## Computed maximum atomic spin moment and gap between filled and empty levels of selected point defects in crystals that contain oxygen

Listed are 9 point defects in crystals that contain oxygen together with their maximum atomic spin moment and gap between filled and empty levels. The values were calculated in VASP with MS2. The crystal structures had been relaxed with PBE before these calculations were performed.

| crystal | crystal structure | defect | max. spin moment of an atom (μB) | gap between filled and empty levels (eV) |
|---|---|---|---|---|
| ZrHf3O8 | P1 | Hf vacancy (site 1 of 3), cell of 23 atoms | 0.673 | 0.00 |
| NaAlSi2O6 | C2/c | Al vacancy, cell of 39 atoms | 0.543 | 0.00 |
| LiIO3 | P6_3 | F interstitial, cell of 31 atoms | 0.095 | 0.00 |
| SnO2 | Cmmm | Sn vacancy (site 2 of 2), −2.4% biaxial strain in the (110) plane, cell of 23 atoms | 0.524 | 0.00 |
| LaYTa2O8 | P2 | 12.5% Cl | 0.627 | 0.22 |
| MgHf2ZnO6 | R3 | Mg vacancy, cell of 39 atoms | 0.359 | 0.26 |
| Co3O4 | Fd-3m | N interstitial, cell of 29 atoms | 2.622 | 0.39 |
| SiO2 | C2 | Ag-doped, cell of 24 atoms | 0.384 | 0.98 |
| CaMoO4 | I4_1/a | 12.5% N | 0.501 | 1.01 |

The gap between filled and empty levels does not appear to follow the maximum atomic spin moment in any systematic way for the crystals listed here.